The table lists density and volume per atom for 12 elemental crystals. I calculated all values with PBE+D3(BJ) in VASP 6.6.1.

```
crystal	structure	density (g/cm³)	volume per atom (Å³)
Pb	diamond	8.15	42.2
Na	C2/m	1.12	34.0
Ru	fcc	12.43	13.5
Zn	fcc	7.59	14.3
Se	P3_221	5.33	24.6
Hg	I4/mmm	12.93	25.8
P	Imma	3.60	14.3
Ag	P6_3/mmc	10.62	16.9
Al	Immm	2.84	15.8
Pt	fcc	21.40	15.1
Rh	hcp	12.48	13.7
Be	fcc	2.02	7.4
```

Of all entries, Pb has the largest volume per atom (42.2 Å³) and Be the smallest (7.4 Å³). There is no obvious link between the density and the volume per atom in these data. I compute density as mean atomic mass over volume per atom. In u and Å³, a factor of 1.6605 converts the result to g/cm³.